The bulk modulus and volume per atom of the 10 crystals of two elements in the following table are calculated values, obtained with rev-vdW-DF2 as implemented in VASP 6.6.1.

```
crystal,bulk modulus (GPa),volume per atom (Å³)
HgI (I4/mmm),20,35.43
SnSe (P6_3mc),28,29.11
SnS (NiAs type),50,24.87
CuTe (rock salt),77,20.42
AsP (R3m),56,19.29
PtS2 (CdI2 type),52,18.13
HSe (P4_12_12),12,17.86
Au3Pt (Cu3Au type),179,16.95
CuO (I4/mmm),188,9.37
NiO (I4/mmm),189,8.92
```

At one end of the range stands HgI, whose volume per atom of 35.43 Å³ is the largest in the table, and at the other end NiO, with 8.92 Å³. In general, a higher bulk modulus goes along with a smaller volume per atom in this set. The tendency does not hold for every pair. SnS has the higher bulk modulus (50 GPa against 12 GPa for HSe), yet its volume per atom of 24.87 Å³ is larger than that of HSe, at 17.86 Å³.